**Calculated distance to the site's neighbours and density of states near the Fermi level of point defects in crystals that contain indium**

Using VASP with LDA, the distance to the site's neighbours and density of states near the Fermi level were calculated for 11 point defects in crystals that contain indium, and the results are collected below.

| crystal | crystal structure | defect | mean distance to neighbours (Å) | DOS within 0.4 eV of the Fermi level (states/eV per atom) |
|---|---|---|---|---|
| Hf2InC | P6_3/mmc | Si-doped, cell of 32 atoms | 2.432 | 0.32 |
| InCoCuAu | F-43m | 12.5% Al | 2.510 | 0.71 |
| InIrBi | half-Heusler | Si-doped, cell of 24 atoms | 2.529 | 0.48 |
| In2SbP | P3m1 | Si-doped, +0.5% biaxial strain in the (0001) plane, cell of 36 atoms | 2.547 | 0.11 |
| In4Sb3N | Amm2 | 8.33% Si | 2.562 | 0.33 |
| GaInSb2 | P3m1 | 11.1% Si | 2.645 | 0.13 |
| GaInSbAs | P3m1 | 25% Se | 2.675 | 0.20 |
| In2Pt10AsP | Pmmm | 5% Ga | 2.823 | 0.30 |
| Ga2InSbAs2 | P3m1 | 25% Te | 2.834 | 0.26 |
| MgAl2InSi2 | Pmn2_1 | Sn-doped, cell of 24 atoms | 2.916 | 0.35 |
| Ti4AlInC2 | P-6m2 | Zn-doped, cell of 32 atoms | 2.945 | 0.43 |

Within this set, the distance to the site's neighbours shows no consistent dependence on the density of states near the Fermi level. Among the crystals listed, InCoCuAu with 12.5% Al has the highest density of states near the Fermi level (0.71 states/eV per atom) and Si-doped In2SbP the lowest (0.11 states/eV per atom). Averaged over the 5 crystals that contain antimony, the density of states near the Fermi level is 0.21 states/eV per atom. For the remaining crystals the mean is 0.43 states/eV per atom.